### A comparison of maximum shift of a host atom, outward shift of the neighbours and defect formation energy in titanium vacancies

The table gives calculated values of the maximum shift of a host atom, outward shift of the neighbours and defect formation energy for 19 titanium vacancies. The calculations were done in VASP with r2SCAN.

```
crystal    crystal structure                                              defect  max. shift of a host atom (Å)  mean outward shift of neighbours (Å)  defect formation energy (eV)
Ba2ZrTiO6              Fm-3m                        Ti vacancy, cell of 39 atoms                            0.1                                  0.13                          16.5
MgTiO3                  C2/m                        Ti vacancy, cell of 29 atoms                            0.6                                  0.21                          15.2
TiRuO4               P-42_1m                        Ti vacancy, cell of 23 atoms                            0.3                                  0.16                          10.5
Hf2TiC3                P-3m1                        Ti vacancy, cell of 23 atoms                            0.1                                  0.09                           9.6
TiSiC2                  P3m1          Ti vacancy (site 3 of 3), cell of 35 atoms                            0.2                                  0.09                           7.8
HfTiS4                    Pc                        Ti vacancy, cell of 23 atoms                            0.9                                  0.19                           6.8
Ti5CN4                  C2/m  Ti vacancy (next to 2 C and 4 N), cell of 29 atoms                            0.1                                  0.08                           4.3
TiTaCN                P4/mmm                        Ti vacancy, cell of 31 atoms                            0.1                                  0.04                           4.2
Ti3CN2                 P-3m1          Ti vacancy (next to 6 N), cell of 23 atoms                            0.1                                  0.09                           4.0
Ti8CN3                 P-4m2          Ti vacancy (site 1 of 4), cell of 23 atoms                            0.1                                  0.04                           3.9
Ti5NbRu6              I4/mmm          Ti vacancy (site 2 of 3), cell of 23 atoms                            0.1                                  0.01                           3.5
HfTi3N4                 R-3m          Ti vacancy (site 2 of 2), cell of 31 atoms                            0.1                                  0.09                           3.4
Zr2HfTiN4                R3m                        Ti vacancy, cell of 31 atoms                            0.1                                  0.11                           2.8
ZrTiH4                  C2/m                        Ti vacancy, cell of 23 atoms                            0.1                                  0.09                           2.5
TiTaAl6                 Cmmm                        Ti vacancy, cell of 31 atoms                            0.1                                  0.00                           2.4
YTiGe                 P4/nmm                        Ti vacancy, cell of 23 atoms                            0.1                                 -0.03                           2.3
TiSb2                 I4/mcm                        Ti vacancy, cell of 23 atoms                            0.1                                  0.03                           2.1
TiZn               CsCl type                        Ti vacancy, cell of 31 atoms                            0.2                                 -0.16                           1.6
TiH                rock salt                        Ti vacancy, cell of 53 atoms                            0.1                                  0.09                           1.0
```

- The Ti vacancy in Ba2ZrTiO6 has the highest defect formation energy in the table (16.5 eV), while the lowest defect formation energy belongs to the Ti vacancy in TiH (1.0 eV).
- There is a general tendency for the defect formation energy and the outward shift of the neighbours to rise together, so a higher defect formation energy usually comes with a larger outward shift of the neighbours.
- The Ti vacancy in Ti5NbRu6 and the Ti vacancy in TiH go against this tendency. The Ti vacancy in Ti5NbRu6 has the higher defect formation energy of the two (3.5 eV against 1.0 eV), but its outward shift of the neighbours (0.01 Å) is smaller than that of the Ti vacancy in TiH (0.09 Å).

All defects considered here are neutral. Their energies refer to atoms exchanged with the pure elements.